**Debye temperature, volume per atom and density of crystals of space group Amm2**

The Debye temperature, volume per atom and density of 9 crystals of space group Amm2 were calculated with MACE-MPA-0 in MACE and are tabulated below.

| crystal | elastic Debye temperature (K) | volume per atom (Å³) | density (g/cm³) |
|---|---|---|---|
| SrSc4PbO8 | 487.12 | 13.101 | 5.5 |
| Zn3CdSeS3 | 278.67 | 22.494 | 4.5 |
| Hf2Ta3N5 | 478.59 | 11.212 | 14.4 |
| Ti3Ni5 | 383.32 | 12.616 | 7.2 |
| Mg3CdO4 | 400.98 | 13.924 | 3.7 |
| Cu6SbAsSe8 | 198.18 | 22.933 | 5.5 |
| ZrHfCo4Si2Ge2 | 427.28 | 14.052 | 8.4 |
| Hf2Co3Si3Ge | 343.87 | 14.094 | 9.0 |
| HfTiPb2O6 | 267.80 | 13.977 | 8.8 |

The Debye temperature ranges from 198.18 K for Cu6SbAsSe8 to 487.12 K for SrSc4PbO8. Volume per atom and Debye temperature tend to move in opposite directions, a larger volume per atom mostly going with a lower Debye temperature. ZrHfCo4Si2Ge2 departs from this: its volume per atom is larger than that of Ti3Ni5 (14.052 Å³ against 12.616 Å³), yet its Debye temperature is higher (427.28 K against 383.32 K).